This table contains calculated values of the Fermi velocity, formation energy, mean nearest-neighbour distance and density for 13 crystals of space group Pmm2. The calculations were made with PBEsol in Quantum ESPRESSO 7.5.

| crystal | mean Fermi velocity (×10⁵ m/s) | formation energy (eV/atom) | mean nearest-neighbour distance (Å) | density (g/cm³) |
|---|---|---|---|---|
| ZrNbN2 | 3.366 | −1.4379 | 2.230 | 7.79 |
| Re3Mo | 4.092 | 0.1308 | 2.748 | 18.41 |
| TaRuP2 | 4.201 | −0.6901 | 2.439 | 10.07 |
| CuAu3 | 10.621 | 0.0129 | 2.760 | 17.23 |
| VWN2 | 4.047 | −0.9148 | 2.104 | 11.79 |
| MnFe3 | 3.078 | −0.0386 | 2.385 | 9.31 |
| TaNbC2 | 3.543 | −0.2310 | 2.251 | 10.92 |
| VCrN2 | 2.577 | −1.0954 | 2.015 | 6.75 |
| HfCrN2 | 2.346 | −1.0762 | 2.107 | 11.00 |
| Ir2RuW | 5.008 | −0.2591 | 2.683 | 19.61 |
| NbRuN2 | 3.500 | −0.4193 | 2.122 | 8.81 |
| PtIrSi2 | 5.031 | −0.6281 | 2.411 | 13.20 |
| InAu3 | 11.554 | −0.1089 | 2.878 | 16.23 |

A Fermi velocity of 11.554 ×10⁵ m/s is calculated for InAu3, the highest value in the table. The lowest, 2.346 ×10⁵ m/s, belongs to HfCrN2. A tendency is seen for the Fermi velocity to be higher in crystals whose mean nearest-neighbour distance is larger.

This does not hold for MnFe3 and VWN2. The mean nearest-neighbour distance of MnFe3 is larger, 2.385 Å against 2.104 Å, while its Fermi velocity is lower, 3.078 ×10⁵ m/s against 4.047 ×10⁵ m/s. The tendency is likewise not followed by Re3Mo when compared with PtIrSi2. With 2.748 Å against 2.411 Å, the mean nearest-neighbour distance of Re3Mo is larger, while its Fermi velocity of 4.092 ×10⁵ m/s is lower than the Fermi velocity of 5.031 ×10⁵ m/s found for PtIrSi2. The mean nearest-neighbour distance of Re3Mo (2.748 Å) is close to that of CuAu3 (2.760 Å), while the Fermi velocity differs markedly: 4.092 ×10⁵ m/s against 10.621 ×10⁵ m/s.